# Computed elastic constant C44, formation energy and maximum zone-centre phonon frequency without LO shift for crystals of three elements

This brief covers 15 crystals of three elements. Their elastic constant C44, formation energy and maximum zone-centre phonon frequency without LO shift, as listed in the table, were calculated with optB88-vdW in VASP 6.6.1.

```
crystal     structure  C44 (GPa)  formation energy (eV/atom)  max. phonon at Γ, no LO shift (cm⁻¹)
B4PN3           P-43m        295                      -0.668                                1160.0
GaBP2           P-4m2         97                      -0.216                                 657.9
Al4PN3          P-43m        120                      -1.167                                 578.7
Li2TiAl       Heusler         72                       0.037                                 456.6
WSiGe            I4mm        153                       0.009                                 352.9
Al2CoNi       Heusler        120                      -0.616                                 336.9
Al2CoPt       Heusler         97                      -0.777                                 314.2
AlRu2Mo       Heusler        102                      -0.303                                 298.5
ZrPtSi   half-Heusler         71                      -1.009                                 253.2
HfPtSi   half-Heusler         78                      -0.983                                 251.2
Pb3SeS2         P-3m1         47                      -0.691                                 229.2
TaNbW2        Heusler         69                      -0.080                                 226.7
TaW2Mo        Heusler        100                      -0.079                                 213.1
Mg2AuAs       Heusler         21                      -0.487                                 211.4
AuPd2Sn        P4/mmm         49                      -0.340                                 160.8
```

In general, the elastic constant C44 is higher where the maximum zone-centre phonon frequency without LO shift is higher, although the trend is not strict. The tendency does not hold for GaBP2 and Al2CoNi. Although GaBP2 has a higher maximum zone-centre phonon frequency without LO shift (657.9 cm⁻¹, against 336.9 cm⁻¹ for Al2CoNi), its elastic constant C44 of 97 GPa is lower than the 120 GPa of Al2CoNi.